## Maximum atomic spin moment, density of states near the Fermi level and degree of spin polarisation near the Fermi level calculated for crystals of space group Pm-3m

Here the maximum atomic spin moment, density of states near the Fermi level and degree of spin polarisation near the Fermi level of 12 crystals of space group Pm-3m are shown. Each value was calculated in VASP, with r2SCAN as the method.

| crystal | max. spin moment of an atom (μB) | DOS within 0.2 eV of the Fermi level (states/eV per atom) | degree of spin polarisation (%) |
|---|---|---|---|
| Co4N | 2.08 | 0.971 | 79.5 |
| InFe3C | 2.38 | 0.891 | 66.1 |
| Co3PbN | 1.38 | 0.296 | 48.5 |
| ZnFe3C | 2.43 | 0.786 | 61.8 |
| Mn3AlC | 3.24 | 0.548 | 37.0 |
| CdCo3N | 1.30 | 0.548 | 53.2 |
| Gd3InN | 6.93 | 0.312 | 50.8 |
| Hf3CrN4 | 3.36 | 0.257 | 17.4 |
| GdRh3B | 6.84 | 0.464 | 17.8 |
| PrB6 | 2.10 | 0.796 | 90.8 |
| Fe3NiN | 2.75 | 0.717 | 71.8 |
| Co3SnC | 1.01 | 0.382 | 39.1 |

As a rule, crystals with a higher degree of spin polarisation near the Fermi level are seen to have a higher density of states near the Fermi level as well, although there are exceptions. Not all crystals follow the trend, as Co3PbN and GdRh3B show. The degree of spin polarisation near the Fermi level is higher for Co3PbN (48.5 % versus 17.8 %), but the density of states near the Fermi level of Co3PbN, 0.296 states/eV per atom, is lower than that of GdRh3B, 0.464 states/eV per atom. If only the 3 crystals that contain iron are considered, a mean density of states near the Fermi level of 0.798 states/eV per atom is obtained, compared with 0.508 states/eV per atom for the remaining crystals.